# Table of density and density of states near the Fermi level for crystals that contain gold

Here we list density and density of states near the Fermi level for 11 crystals that contain gold. The calculations used PBE and were run in VASP.

```
crystal,structure,density (g/cm³),DOS within 0.2 eV of the Fermi level (states/eV per atom)
AlAuS2,C2/m,6.6,0.1
InAuS,Cmme,6.1,0.2
AgAu4,R-3m,16.6,0.3
Ag2Au5,R-3m,15.9,0.3
Au3Pd,Pmmn,16.8,0.3
YAuH2O4,Pm,6.6,0.3
NiAuSn2,P-6m2,10.0,0.4
BaHfAl4Au4,P4mm,9.8,0.5
InAu2Sb3,P3m1,7.6,0.6
La2Au2SnAs,P-6m2,9.3,0.8
ErAlAu,half-Heusler,9.0,2.4
```

Among these crystals, the density of Au3Pd is highest, at 16.8 g/cm³. The density of InAuS is lowest, at 6.1 g/cm³. In this table, the density says little about the density of states near the Fermi level.